Computed ionisation energy, electron affinity and minimum direct gap of films with (11-20) faces that contain oxygen

For 15 films with (11-20) faces that contain oxygen, the ionisation energy, electron affinity and minimum direct gap given below were calculated with PBEsol using VASP.

| crystal | crystal structure | film | ionisation energy (eV) | electron affinity (eV) | minimum direct gap (eV) |
|---|---|---|---|---|---|
| KBrO3(11-20) | – | 12 Å, O at the surface | 6.5 | 2.5 | 4.0 |
| YAlO3(11-20) | P3m1 | 9.9 Å | 5.9 | 2.6 | 3.4 |
| LaLuO3(11-20) | P3m1 | 7.5 Å | 4.2 | 1.4 | 3.1 |
| LaYO3(11-20) | P-3m1 | 7.6 Å | 4.1 | 1.4 | 2.9 |
| LuYO3(11-20) | P6_3/mmc | 7.3 Å | 4.5 | 1.8 | 2.6 |
| LaCuO2(11-20) | R-3m | 7.6 Å | 3.7 | 1.6 | 2.2 |
| CsInO2(11-20) | P6_3/mmc | 6.8 Å | 4.2 | 2.1 | 2.1 |
| SrCeO3(11-20) | P3m1 | 3.8 Å | 4.5 | 2.5 | 2.0 |
| MgZn2O3(11-20) | P3m1 | 6.5 Å | 5.7 | 3.9 | 1.8 |
| Mg2ZnO3(11-20) | P-3m1 | 6.0 Å | 4.8 | 3.5 | 1.3 |
| CdSnO3(11-20) | R-3 | 8.2 Å | 6.9 | 5.7 | 1.2 |
| CdO(11-20) | wurtzite | 5.4 Å | 5.8 | 5.0 | 0.9 |
| SrBi2O6(11-20) | P-31m | 11.2 Å | 7.0 | 6.1 | 0.8 |
| ZnCdO2(11-20) | P3m1 | 16.8 Å | 5.6 | 5.2 | 0.4 |
| LiNbO2(11-20) | P6_3/mmc | 7.2 Å | 3.0 | 2.7 | 0.3 |

SrBi2O6(11-20) has the highest ionisation energy in the table, 7.0 eV, and LiNbO2(11-20) the lowest, 3.0 eV. A higher ionisation energy tends to go with a larger electron affinity in this table. The tendency does not hold for LuYO3(11-20) and LiNbO2(11-20). Although LuYO3(11-20) has the higher ionisation energy, 4.5 eV compared with 3.0 eV, its electron affinity of 1.8 eV is smaller than the 2.7 eV of LiNbO2(11-20). YAlO3(11-20) and CdO(11-20) show that a similar ionisation energy need not mean a similar electron affinity. The ionisation energies are 5.9 eV and 5.8 eV, the electron affinities 2.6 eV and 5.0 eV. Of the crystals listed, 3 contain lanthanum. Their mean ionisation energy is 4.0 eV, compared with 5.4 eV for the others.